The table covers 9 crystals that contain aluminium. Its columns give the shortest interatomic distance, density and c/a ratio. Every value comes from a calculation with PBEsol in the unnamed plane-wave code.

| crystal | structure | shortest distance (Å) | density (g/cm³) | c/a |
|---|---|---|---|---|
| TiAl | P4/mmm | 2.796 | 3.9 | 1.442 |
| YAl3 | R-3m | 2.726 | 3.7 | 3.438 |
| AlCr2C | P6_3/mmc | 1.940 | 5.5 | 4.481 |
| Hf2Al4C5 | R-3m | 1.939 | 6.8 | 12.286 |
| Al3V | I4/mmm | 2.644 | 3.8 | 2.206 |
| MnAlGe | P4/nmm | 2.498 | 6.0 | 1.512 |
| YAl3 | P6_3/mmc | 2.754 | 3.7 | 0.740 |
| AlAs | wurtzite | 2.455 | 3.7 | 1.644 |
| Al2O3 | R-3 | 1.837 | 3.8 | 2.793 |

For TiAl, the shortest interatomic distance is 2.796 Å. No other crystal here reaches that. At the other end stands Al2O3, with 1.837 Å. In most pairs of crystals, the one with the larger c/a ratio has the smaller shortest interatomic distance. YAl3 (R-3m) and AlAs break the tendency. With 3.438, the c/a ratio of YAl3 (R-3m) is larger than the 1.644 of AlAs. Its shortest interatomic distance, 2.726 Å, is larger than the 2.455 Å of AlAs.